I ran MACE-MPA-0+D3(BJ) calculations in MACE for 15 films that contain silver, and the table below gives the mean nearest-neighbour distance and surface energy that came out of them.

```json
[
  {"crystal": "AgCl(001)", "crystal structure": "rock salt", "film": "14.0 Å", "mean nearest-neighbour distance (Å)": 2.7489, "surface energy (J/m²)": 0.368},
  {"crystal": "InCdAgSe3(010)", "crystal structure": "Cm", "film": "8.5 Å", "mean nearest-neighbour distance (Å)": 2.5883, "surface energy (J/m²)": 0.429},
  {"crystal": "RbHfAgTe3(010)", "crystal structure": "P2_1/m", "film": "12.5 Å", "mean nearest-neighbour distance (Å)": 2.8906, "surface energy (J/m²)": 0.519},
  {"crystal": "InAgS2(110)", "crystal structure": "I-42d", "film": "8.2 Å", "mean nearest-neighbour distance (Å)": 2.4591, "surface energy (J/m²)": 0.560},
  {"crystal": "NaAgO(110)", "crystal structure": "I4/mmm", "film": "19.9 Å", "mean nearest-neighbour distance (Å)": 2.1618, "surface energy (J/m²)": 0.562},
  {"crystal": "Ag2Se(100)", "crystal structure": "P2_12_12_1", "film": "9.0 Å", "mean nearest-neighbour distance (Å)": 2.5806, "surface energy (J/m²)": 0.628},
  {"crystal": "CdAg2SiTe4(100)", "crystal structure": "I-42m", "film": "9.4 Å", "mean nearest-neighbour distance (Å)": 2.6052, "surface energy (J/m²)": 0.650},
  {"crystal": "Ag2O(111)", "crystal structure": "Pn-3m", "film": "10.9 Å", "mean nearest-neighbour distance (Å)": 2.0781, "surface energy (J/m²)": 0.781},
  {"crystal": "AgBiS2(11-20)", "crystal structure": "R-3m", "film": "6.0 Å", "mean nearest-neighbour distance (Å)": 2.6589, "surface energy (J/m²)": 0.805},
  {"crystal": "In2Ag3BiO6(010)", "crystal structure": "C2/m", "film": "10.2 Å", "mean nearest-neighbour distance (Å)": 2.1176, "surface energy (J/m²)": 0.942},
  {"crystal": "LaAgO2(11-20)", "crystal structure": "P6_3/mmc", "film": "9.6 Å", "mean nearest-neighbour distance (Å)": 2.1301, "surface energy (J/m²)": 0.982},
  {"crystal": "Ag2O3(010)", "crystal structure": "Fdd2", "film": "9.6 Å", "mean nearest-neighbour distance (Å)": 2.0165, "surface energy (J/m²)": 1.077},
  {"crystal": "RhAgO2(10-10)", "crystal structure": "P6_3/mmc", "film": "13.2 Å", "mean nearest-neighbour distance (Å)": 2.0458, "surface energy (J/m²)": 1.179},
  {"crystal": "AgP2(001)", "crystal structure": "P2_1/c", "film": "14.2 Å", "mean nearest-neighbour distance (Å)": 2.2640, "surface energy (J/m²)": 1.202},
  {"crystal": "NaSc2AgO4(010)", "crystal structure": "C2/m", "film": "8.0 Å", "mean nearest-neighbour distance (Å)": 2.0752, "surface energy (J/m²)": 1.568}
]
```

No crystal in the table has a mean nearest-neighbour distance above that of RbHfAgTe3(010), which is 2.8906 Å, or below that of Ag2O3(010), which is 2.0165 Å. The surface energy tends to move opposite to the mean nearest-neighbour distance, in the sense that crystals whose mean nearest-neighbour distance is larger mostly have a lower surface energy. An example that does not follow the pattern is AgBiS2(11-20), whose mean nearest-neighbour distance of 2.6589 Å exceeds the 2.4591 Å of InAgS2(110), while the surface energy of AgBiS2(11-20) (0.805 J/m²) is higher than that of InAgS2(110) (0.560 J/m²). A similar mean nearest-neighbour distance does not guarantee a similar surface energy: Ag2O(111) and NaSc2AgO4(010) have mean nearest-neighbour distances of 2.0781 Å and 2.0752 Å but surface energies of 0.781 J/m² and 1.568 J/m².